A computational survey of entropy at 298 K and effective hole mass in crystals with the rock-salt structure

The following table summarizes calculated entropy at 298 K and effective hole mass for 11 crystals with the rock-salt structure. The calculations employed PBEsol as implemented in VASP.

```
crystal  entropy at 298 K (J/(K·mol of atoms))  hole mass (mₑ)
BaO                                         37            0.96
TlCl                                        56            0.41
SrSe                                        41            0.40
RbBr                                        54            1.34
AgCl                                        48            0.63
MgTe                                        40            0.44
AgBr                                        52            0.49
KI                                          53            0.98
KCl                                         41            1.59
RbCl                                        48            1.64
NaBr                                        43            0.94
```

The effective hole mass ranges from 0.40 mₑ for SrSe to 1.64 mₑ for RbCl. A comparison of the entropy at 298 K with the effective hole mass yields no discernible pattern across this set.